# Calculated formation energies of crystals of space group R3m

Values of formation energies are given for 8 crystals of space group R3m. They were obtained from PBE calculations run in VASP. The mean atomic mass is not a calculated result. It follows from the chemical formula.

```json
[
  {"crystal": "Ba4Ti3SnO12", "mean atomic mass (u)": 50, "formation energy (eV/atom)": -2.870},
  {"crystal": "TiTaVC2", "mean atomic mass (u)": 61, "formation energy (eV/atom)": -0.621},
  {"crystal": "NbVSiC", "mean atomic mass (u)": 46, "formation energy (eV/atom)": -0.430},
  {"crystal": "Ca2Pr3Al8Fe", "mean atomic mass (u)": 55, "formation energy (eV/atom)": -0.308},
  {"crystal": "AlGa3InSb5", "mean atomic mass (u)": 96, "formation energy (eV/atom)": -0.137},
  {"crystal": "Ti2Fe9W", "mean atomic mass (u)": 65, "formation energy (eV/atom)": -0.010},
  {"crystal": "AlGa7Sb6N2", "mean atomic mass (u)": 80, "formation energy (eV/atom)": 0.087},
  {"crystal": "In3B4Sb4As3", "mean atomic mass (u)": 79, "formation energy (eV/atom)": 0.332}
]
```

Of the crystals listed, In3B4Sb4As3 has the highest formation energy (0.332 eV/atom) and Ba4Ti3SnO12 the lowest (-2.870 eV/atom). A higher formation energy mostly goes with a higher mean atomic mass in these crystals. Counter to this, In3B4Sb4As3 combines a higher formation energy than AlGa3InSb5 (0.332 eV/atom against -0.137 eV/atom) with a lower mean atomic mass (79 u against 96 u).